# Change in volume per atom and distance to the site's neighbours across point defects in crystals that contain zinc

We calculated the change in volume per atom and distance to the site's neighbours of 16 point defects in crystals that contain zinc with PET-OMAD-S+D3(BJ), using UPET 0.3.1, and collected the results in the table below.

```
crystal      crystal structure                                          defect  change in volume (%)  mean distance to neighbours (Å)
Mg3Zn2O5                I4/mmm                      Bi-doped, cell of 50 atoms                 3.884                            2.293
ZnCdSeS                    R3m                                        14.3% Br                 1.983                            2.723
CdZnS2                   P-4m2                                          25% In                 1.650                            2.522
ZnGeSb2                  I-42d                      Cd-doped, cell of 32 atoms                 1.283                            2.709
ZnCd3S4                  P-43m                                        12.5% In                 0.935                            2.461
Cu2ZnSnSe4                 I-4                      Li-doped, cell of 32 atoms                 0.476                            2.412
ZnS                      I-4m2  12.5% P, −1% biaxial strain in the (001) plane                 0.261                            2.277
Mg2ZnCdO4                 Amm2                      In-doped, cell of 32 atoms                 0.233                            2.069
Zn6Se5S                     Cm                      As-doped, cell of 24 atoms                 0.032                            2.352
ZnCd2HgSe3S                 Pm                      As-doped, cell of 32 atoms                −0.131                            2.485
ZnCdTe2                  P-4m2                                        12.5% Ag                −0.682                            2.696
ZnSnP2                   I-42d                      Cu-doped, cell of 32 atoms                −0.990                            2.232
ZnTe                  wurtzite                       P-doped, cell of 36 atoms                −1.871                            2.289
ZnIn2O4                 spinel                                        12.5% Ge                −2.047                            1.954
ZnSnO3                     R3c                      Al-doped, cell of 40 atoms                −2.106                            1.950
Zn3Hg2S5                   R3m                       N-doped, cell of 30 atoms                −3.531                            1.942
```

The range of distance to the site's neighbours runs from 1.942 Å for N-doped Zn3Hg2S5 up to 2.723 Å for ZnCdSeS with 14.3% Br. There is a clear tendency here. Where the change in volume per atom is larger, the distance to the site's neighbours is usually larger too.

The tendency does not hold for Bi-doped Mg3Zn2O5 and ZnCdTe2 with 12.5% Ag. With 3.884 %, Bi-doped Mg3Zn2O5 has a larger change in volume per atom than ZnCdTe2 with 12.5% Ag (−0.682 %), while its distance to the site's neighbours, 2.293 Å, is smaller than that of ZnCdTe2 with 12.5% Ag (2.696 Å). Another exception is ZnS with 12.5% P compared with As-doped ZnCd2HgSe3S. Its change in volume per atom is larger, 0.261 % against −0.131 %. Its distance to the site's neighbours, at 2.277 Å, is nonetheless smaller than that of As-doped ZnCd2HgSe3S, at 2.485 Å. The mean distance to the site's neighbours is 2.067 Å among the 4 crystals that contain oxygen and 2.425 Å among the others.